# Computed density of states near the Fermi level, density and formation energy for a set of crystals of four elements

The data set covers 10 crystals of four elements. For each of them the density of states near the Fermi level, density and formation energy were calculated in GPAW with PBEsol, and the results are listed in the table.

\begin{tabular}{lrrrr}
\hline
crystal & structure & DOS within 0.2 eV of the Fermi level (states/eV per atom) & density (g/cm³) & formation energy (eV/atom) \\
\hline
Mg2PbPBr3 & P4/mmm & 0.12 & 4.77 & -0.90 \\
LiAg3Sn2H4 & C2 & 0.21 & 6.73 & 0.22 \\
SrYPd4C4 & F222 & 0.45 & 7.53 & 0.44 \\
Ti2Al3RhRu4 & P4mm & 0.48 & 8.32 & -0.77 \\
WMoSi2Ge2 & P4/mmm & 0.14 & 9.44 & -0.32 \\
TaMoSnC & Pmm2 & 0.51 & 9.59 & 0.83 \\
ZnAu2SnO4 & P-3m1 & 0.61 & 9.61 & -0.72 \\
Pd2PtRuGe4 & Pm & 0.36 & 10.63 & -0.47 \\
Hf3Nb3SnSb & R3 & 1.25 & 11.28 & -0.26 \\
MnInNiAu & F-43m & 0.57 & 11.47 & -0.01 \\
\hline
\end{tabular}

Of all entries, Hf3Nb3SnSb has the highest density of states near the Fermi level, at 1.25 states/eV per atom, while Mg2PbPBr3 has the lowest density of states near the Fermi level, at 0.12 states/eV per atom. In general, the density follows the density of states near the Fermi level: where the density of states near the Fermi level is higher, the density is usually higher too. One departure from this trend is SrYPd4C4: its density of states near the Fermi level of 0.45 states/eV per atom is higher than that of WMoSi2Ge2 (0.14 states/eV per atom), yet its density, 7.53 g/cm³, is lower than the 9.44 g/cm³ of WMoSi2Ge2. For the 4 crystals that contain tin, the mean density of states near the Fermi level comes to 0.65 states/eV per atom, against 0.35 states/eV per atom for the other entries.